## Results for crystals that contain tin: shear modulus, mean nearest-neighbour distance and elastic constant C11

The calculations used MACE-MPA-0 as implemented in MACE. They were carried out for 11 crystals that contain tin. The table gives the resulting shear modulus, mean nearest-neighbour distance and elastic constant C11. Whether all of these crystals can be made is not settled by calculations of this kind. Some are known only on paper.

```
crystal              shear modulus (GPa)  mean nearest-neighbour distance (Å)  C11 (GPa)
Mg4SiSnO8 (I-4)                    35.61                               1.8568      126.9
Y4Hf3SnO14 (R-3m)                  98.24                               2.1280      309.4
KSn2BiO6 (P4/mmm)                  74.07                               2.2009      245.7
Nb6AlSnC2 (Fm-3m)                  58.85                               2.3138      282.4
Ge2Sn (P3m1)                       23.69                               2.5642       93.0
CoNi3Cu2Sn6 (P-3m1)                38.11                               2.5821      136.0
NiSn2 (P-3m1)                       8.80                               2.6214       73.0
Ni3AuSn2 (P-3m1)                   31.38                               2.6245      202.6
ZnSnSb2 (I-42d)                    16.08                               2.7082       54.4
SnPb2S3 (P-3m1)                    23.69                               2.9703       81.9
CrSn2 (P6_422)                     11.02                               2.9708       58.2
```

In most pairs of crystals, the one with the higher shear modulus has the smaller mean nearest-neighbour distance. SnPb2S3 and NiSn2 go against this tendency. SnPb2S3 has the higher shear modulus, 23.69 GPa against 8.80 GPa. Yet its mean nearest-neighbour distance is larger, 2.9703 Å against 2.6214 Å.